## Calculated density of states near the Fermi level, density and volume per atom of crystals that contain antimony

The table below gives the density of states near the Fermi level, density and volume per atom of 8 crystals that contain antimony, which I calculated with r2SCAN+D4 in VASP. The mean atomic mass needs no calculation. I derived it from the formula of each crystal.

```
crystal,DOS within 0.2 eV of the Fermi level (states/eV per atom),mean atomic mass (u),density (g/cm³),volume per atom (Å³)
TmSb (rock salt),2.562,145.34,8.15,29.601
CsCdSb (P4/nmm),0.076,122.36,5.57,36.508
In3Sb2N (Immm),0.315,100.33,7.17,23.220
AgSbSe2 (P4/mmm),0.266,96.89,6.95,23.166
In2SbP (P3m1),0.025,95.59,5.30,29.959
MgAgSb (P4/nmm),0.289,84.64,6.37,22.075
Li2AuSb (F-43m),0.049,83.15,7.98,17.307
Ga2SbP (P3m1),0.023,73.05,5.03,24.092
```

At the top end of density of states near the Fermi level is TmSb with 2.562 states/eV per atom. At the bottom end is Ga2SbP with 0.023 states/eV per atom. On the whole, the density of states near the Fermi level rises with the density, though not for every pair. Li2AuSb and MgAgSb go against this: Li2AuSb has the higher density of the two (7.98 g/cm³ against 6.37 g/cm³), yet its density of states near the Fermi level is lower (0.049 states/eV per atom against 0.289 states/eV per atom).